### Mean nearest-neighbour distance and band gap for a set of crystals of space group C2

Listed: mean nearest-neighbour distance and band gap of 16 crystals of space group C2, computed with HISS in the unnamed plane-wave code. The mean atomic mass is not a calculated result. It follows from the formula.

| crystal | mean nearest-neighbour distance (Å) | band gap (eV) | mean atomic mass (u) |
|---|---|---|---|
| Hf6Ta2Si2GeC | 2.62 | 0.0 | 131.14 |
| Cu3Au2Sn | 2.68 | 0.0 | 117.21 |
| In2Ag2TeSe3 | 2.63 | 1.4 | 101.24 |
| Cu4AuSn | 2.64 | 0.0 | 94.98 |
| Ga2CuAgTe2Se2 | 2.51 | 1.7 | 90.50 |
| Ga2Ag2TeSe3 | 2.50 | 1.8 | 89.96 |
| Al2GaInB2Sb6 | 2.51 | 0.6 | 82.56 |
| Cd2Ge2As3P | 2.42 | 1.2 | 78.23 |
| Al2Au2SeS3 | 2.31 | 2.9 | 77.88 |
| Cd2Ge2AsP3 | 2.39 | 1.9 | 67.24 |
| Ga2Cu2Se3S | 2.34 | 2.2 | 66.94 |
| TiTaSi3Ge | 2.53 | 0.0 | 64.28 |
| HfTiSi3Ge | 2.59 | 0.0 | 63.87 |
| TiNbSi3Ge | 2.54 | 0.0 | 49.61 |
| ZrTiSi3Ge | 2.60 | 0.0 | 49.33 |
| Li2Al2SeS3 | 2.31 | 4.7 | 30.37 |

A tendency is seen: as the mean nearest-neighbour distance rises, the band gap mostly falls. The trend is not followed by In2Ag2TeSe3 and TiTaSi3Ge. The mean nearest-neighbour distance of In2Ag2TeSe3 is larger (2.63 Å, against 2.53 Å for TiTaSi3Ge), while the band gap of In2Ag2TeSe3, at 1.4 eV, is larger than the 0.0 eV of TiTaSi3Ge.

It is not shown by calculations of this kind that all these crystals can be made. Some have only been described on paper.